Density and elastic constant C12 of crystals of space group P3m1 that contain nitrogen

Below are the density and elastic constant C12 for 6 crystals of space group P3m1 that contain nitrogen. All values were calculated with r2SCAN+D3(BJ)-ATM using the unnamed code.

| crystal | density (g/cm³) | C12 (GPa) |
|---|---|---|
| MgSiN2 | 3.113 | 114 |
| InBPN | 5.144 | 71 |
| ZnSiN2 | 4.863 | 129 |
| ScInN2 | 5.260 | 129 |
| AlBPN | 3.018 | 85 |
| GaBPN | 4.454 | 81 |

The density ranges from 3.018 g/cm³ for AlBPN to 5.260 g/cm³ for ScInN2. In this table, no clear link between the elastic constant C12 and the density can be seen. The series AlBPN 3.018 g/cm³, GaBPN 4.454 g/cm³, InBPN 5.144 g/cm³ replaces one element by the next in its group, and each step raises the density.